Computed electron affinity, ionisation energy and band gap of films that contain oxygen

The following electron affinity, ionisation energy and band gap values were obtained from GPAW calculations with HSE06@PBE. The set comprised 18 films that contain oxygen. Before these calculations, all structures were relaxed with PBE.

```
crystal,crystal structure,film,electron affinity (eV),ionisation energy (eV),band gap (eV)
ZrGeO4(100),Cmmm,9.9 Å,6.6,8.82,2.2
GeSnO4(001),I4_1/a,5.5 Å,6.4,9.14,2.8
SnSiO4(100),Pmn2_1,9.0 Å,5.8,7.73,2.0
In2Ge2O7(110),C2/m,10.6 Å,5.6,8.80,3.2
HfSnO4(100),P-42_1m,7.3 Å,5.1,9.01,3.9
BiAsO4(001),I4_1/a,5.9 Å,4.4,8.29,3.9
MgTa2O6(001),P4_2/mnm,9.3 Å,4.3,8.90,4.6
AlInO3(010),Cc,6.1 Å,4.1,7.69,3.6
TaNbO5(010),P2_1/m,5.8 Å,3.1,7.44,4.3
NaBiO2(001),C2/c,7.2 Å,2.9,5.10,2.2
MgSiO3(001),Pnma,9.7 Å,2.9,8.07,5.2
MgSn2O3(010),P2_1/m,6.0 Å,2.9,5.26,2.4
PbCO3(010),Pnma,7.9 Å,2.9,8.11,5.3
ZrSO(001),P2_13,11.5 Å,2.3,5.54,3.2
KNa2AuO2(001),Pnnm,5.9 Å,2.1,4.37,2.3
Sr2SO(11-20),R-3m,4.0 Å,1.8,4.98,3.2
ZrHfO4(100),Pmmn,5.4 Å,1.7,6.07,4.4
RbAlO2(010),Pna2_1,8.0 Å,1.5,5.88,4.3
```

The upper end of the electron affinity range was 6.6 eV, for ZrGeO4(100). The lower end was 1.5 eV, for RbAlO2(010). As a rule, where the ionisation energy was higher, the electron affinity was larger too. Against the tendency, MgTa2O6(001) shows a higher ionisation energy than SnSiO4(100) (8.90 eV vs. 7.73 eV), while its electron affinity is smaller (4.3 eV vs. 5.8 eV).